Calculated mean nearest-neighbour distance and band gap of films that contain sulfur

Listed below are 15 films that contain sulfur with their mean nearest-neighbour distance and band gap, as obtained from LDA calculations in VASP 6.6.1.

```
crystal	crystal structure	film	mean nearest-neighbour distance (Å)	band gap (eV)
CuS(001)	Cmcm	21.1 Å	2.1631	0.00
MgZn4S5(11-20)	R3m	5.7 Å	2.2594	2.38
Cd2TeS(11-20)	P3m1	6.5 Å	2.5292	1.70
SeS(001)	P4/mmm	11.0 Å	2.5214	0.00
MgZn2S3(010)	Cc	17.2 Å	2.2970	2.56
Pd4S(100)	P-42_1c	7.6 Å	2.2645	0.00
Cd2SeS(110)	P4/mmm	10.9 Å	2.6673	0.00
Pb2SeS(11-20)	R3m	4.2 Å	2.7074	1.53
PbS(001)	rock salt	14.6 Å	2.8033	0.56
V5S2O8(100)	–	11 Å, S at the surface	1.8837	0.00
Pb5SeS4(110)	I4/mmm	5.9 Å	2.6947	1.21
AgAuSeS(11-20)	R3m	8.0 Å	2.3766	0.00
Na2SO4(010)	Fddd	4.8 Å	1.7105	4.64
Zr2HfS6(11-20)	P-3m1	7.0 Å	2.4473	0.66
NaSmS2(11-20)	R-3m	4.0 Å	2.6132	0.00
```

For MgZn2S3(010) and Pd4S(100), the mean nearest-neighbour distance is 2.2970 Å and 2.2645 Å respectively, nearly the same, whereas the band gap is 2.56 eV and 0.00 eV. Sorting the entries by mean nearest-neighbour distance does not bring the band gap into any clear order.